This page gives calculated change in volume per atom and distance to the site's neighbours for 10 point defects in crystals that contain oxygen. The calculations were done in UPET 0.3.1 at the PET-OMat-S level.

| crystal | crystal structure | defect | change in volume (%) | mean distance to neighbours (Å) |
|---|---|---|---|---|
| Y2O3 | P-3m1 | 5.56% As | 7.49 | 2.7333 |
| Ba2TiSnO6 | P4mm | Bi-doped, cell of 40 atoms | 3.00 | 2.2395 |
| Al2SiO5 | P-1 | Zn-doped, cell of 32 atoms | 2.41 | 2.0586 |
| MgZnSiO4 | Cm | Ga-doped, cell of 28 atoms | 2.33 | 1.8902 |
| MgZnSi2O6 | R3 | V-doped, cell of 40 atoms | 1.90 | 1.9443 |
| Zn2SiO4 | I-42d | In-doped, cell of 42 atoms | 1.66 | 2.1040 |
| Si2CO6 | C2 | N-doped, cell of 54 atoms | 1.38 | 1.5628 |
| WO3 | ReO3 type | 8.33% N | 0.98 | 1.9366 |
| Ga3InO6 | Cm | 16.7% Si | 0.91 | 1.6738 |
| SiO2 | rutile | 6.25% N, +1% biaxial strain in the (001) plane | 0.51 | 1.8213 |

The largest distance to the site's neighbours in the table belongs to Y2O3 with 5.56% As (2.7333 Å), the smallest distance to the site's neighbours to N-doped Si2CO6 (1.5628 Å). There is a rough trend that the change in volume per atom is larger where the distance to the site's neighbours is larger. In-doped Zn2SiO4 and Ga-doped MgZnSiO4 do not follow this. The distance to the site's neighbours of In-doped Zn2SiO4 is larger (2.1040 Å versus 1.8902 Å), but its change in volume per atom of 1.66 % is smaller than the 2.33 % of Ga-doped MgZnSiO4.